The table below lists the density of states near the Fermi level, degree of spin polarisation near the Fermi level and net spin moment per atom of 9 crystals that contain cobalt, all calculated with PBEsol in Quantum ESPRESSO 7.5.

| crystal | structure | DOS within 0.2 eV of the Fermi level (states/eV per atom) | degree of spin polarisation (%) | net moment per atom (μB) |
|---|---|---|---|---|
| CoNi3Pt4 | P4mm | 1.31 | 56 | 0.7 |
| BaCoNiAs2 | I-4m2 | 0.95 | 16 | 0.2 |
| ZrTiCoSi2 | I-4m2 | 0.94 | 32 | 0.2 |
| Cd2Fe3Co3C2 | P4mm | 0.86 | 57 | 0.5 |
| Fe2Co3Ni3 | P-4m2 | 0.75 | 58 | 1.5 |
| InCoO3 | cubic perovskite | 0.71 | 71 | 0.3 |
| GaCoO3 | cubic perovskite | 0.69 | 63 | 0.3 |
| Fe6CoPt | P4/mmm | 0.59 | 41 | 2.3 |
| LiAlCo2O4 | C2/m | 0.41 | 100 | 0.8 |

The density of states near the Fermi level ranges from 0.41 states/eV per atom for LiAlCo2O4 up to 1.31 states/eV per atom for CoNi3Pt4. Here the two properties run against each other: where the density of states near the Fermi level is higher, the degree of spin polarisation near the Fermi level is usually lower. Compare Fe2Co3Ni3 and Fe6CoPt. Fe2Co3Ni3 has the higher density of states near the Fermi level, 0.75 states/eV per atom against 0.59 states/eV per atom. But its degree of spin polarisation near the Fermi level, 58 %, is higher than the 41 % of Fe6CoPt. The 3 crystals that contain nickel have a mean density of states near the Fermi level of 1.00 states/eV per atom. For the others, the mean is 0.70 states/eV per atom.